Computed density of states near the Fermi level, mean nearest-neighbour distance and Fermi velocity of crystals with the Heusler structure

For 10 crystals with the Heusler structure we calculated the density of states near the Fermi level, mean nearest-neighbour distance and Fermi velocity with rSCAN in GPAW, and the table collects the results. We didn't compute the mean atomic mass. It is set by the formula of each crystal.

| crystal | mean atomic mass (u) | DOS within 0.2 eV of the Fermi level (states/eV per atom) | mean nearest-neighbour distance (Å) | mean Fermi velocity (×10⁵ m/s) |
|---|---|---|---|---|
| LiGa2Rh | 62 | 0.35 | 2.602 | 8.97 |
| LiAl2Rh | 41 | 0.35 | 2.601 | 8.51 |
| LiPd2Pb | 107 | 0.40 | 2.789 | 8.43 |
| LiPd2Si | 62 | 0.40 | 2.564 | 8.12 |
| LiPd2Ge | 73 | 0.42 | 2.611 | 7.62 |
| NbWMo2 | 117 | 0.45 | 2.757 | 7.20 |
| ScInCu2 | 72 | 0.34 | 2.755 | 6.38 |
| MnRh2Sn | 95 | 0.32 | 2.714 | 5.92 |
| NbMnRu2 | 87 | 0.67 | 2.675 | 3.74 |
| NbIrRu2 | 122 | 1.90 | 2.687 | 2.46 |

In general, a higher mean atomic mass comes with a larger mean nearest-neighbour distance in this table, with some exceptions. One pair that breaks the pattern is NbMnRu2 and ScInCu2. The mean atomic mass of NbMnRu2 is 87 u and that of ScInCu2 is 72 u, yet the mean nearest-neighbour distance of NbMnRu2, 2.675 Å, is smaller than the 2.755 Å of ScInCu2. Comparing NbIrRu2 with LiPd2Pb likewise goes against the trend. With 122 u, NbIrRu2 has a higher mean atomic mass than LiPd2Pb at 107 u, but NbIrRu2 ends up with a mean nearest-neighbour distance of 2.687 Å, which is smaller than the 2.789 Å we get for LiPd2Pb. If you scan the mean nearest-neighbour distance column, the top value belongs to LiPd2Pb with 2.789 Å and the bottom value to LiPd2Si with 2.564 Å.